We take 7 crystals of two elements and compare their band gap and maximum atomic spin moment, calculated with PBE+D2 using Quantum ESPRESSO 7.5. The atoms sit where a prior rev-vdW-DF2 relaxation put them. The mean atomic mass is not a calculated result. It follows directly from the formula.

| crystal | band gap (eV) | max. spin moment of an atom (μB) | mean atomic mass (u) |
|---|---|---|---|
| FeTe (P4/nmm) | 0.00 | 2.19 | 92 |
| CuCl2 (C2/m) | 0.00 | 0.47 | 45 |
| FeCl2 (C2/m) | 0.00 | 3.43 | 42 |
| NiCl2 (R-3m) | 0.93 | 1.47 | 43 |
| CrCl3 (R-3) | 1.63 | 2.66 | 40 |
| MnCl2 (R-3m) | 1.89 | 4.34 | 42 |
| CoCl2 (C2/m) | 0.00 | 2.43 | 43 |

Looking at maximum atomic spin moment, the range runs from 0.47 μB for CuCl2 up to 4.34 μB for MnCl2. A higher mean atomic mass usually comes with a smaller maximum atomic spin moment here, with some exceptions. Compare MnCl2 and CrCl3. The mean atomic mass of MnCl2 is higher (42 u against 40 u), but its maximum atomic spin moment is larger (4.34 μB against 2.66 μB).

Calculated with PBE+D2, band gaps are usually smaller than what is measured.